**Crystals that contain bromine: elastic constant C12, Young's modulus and elastic constant C13**

We report here the elastic constant C12, Young's modulus and elastic constant C13 of 12 crystals that contain bromine, each calculated with MACE-MPA-0+D3(BJ) in MACE 0.3.16.

| crystal | C12 (GPa) | Young's modulus (GPa) | C13 (GPa) |
|---|---|---|---|
| CsBaBr2Cl (P4/mmm) | 2 | 18 | 2 |
| Cs2ScCoBr6 (P-3m1) | 9 | 19 | 7 |
| CsRbPb2Br6 (P4/mmm) | 8 | 21 | 8 |
| LiBrO3 (R3m) | 32 | 22 | 3 |
| La2GeBr2 (R-3m) | 21 | 24 | 7 |
| CsPbBr2Cl (P4/mmm) | 7 | 24 | 9 |
| CsSnBr2Cl (P4/mmm) | 6 | 27 | 8 |
| NiIBr (R3m) | 26 | 31 | 5 |
| Na4BrCl3 (I4/mmm) | 8 | 38 | 9 |
| CuSbPBr (P3m1) | 33 | 42 | 31 |
| Bi2IBrO2 (P4mm) | 51 | 54 | 14 |
| Hf2BrN2Cl (R3m) | 91 | 64 | 17 |

- Hf2BrN2Cl shows the highest Young's modulus in the set, 64 GPa, and CsBaBr2Cl the lowest, 18 GPa.
- There is a clear tendency for the Young's modulus to be higher in crystals whose elastic constant C13 is higher.
- For CsRbPb2Br6 and NiIBr, the trend does not hold: the elastic constant C13 is 8 GPa for CsRbPb2Br6 and 5 GPa for NiIBr, whereas the Young's modulus is 21 GPa and 31 GPa, respectively, so the Young's modulus of CsRbPb2Br6 is lower.
- Separating the 5 crystals that contain caesium from the rest gives mean Young's moduli of 22 GPa and 39 GPa, respectively.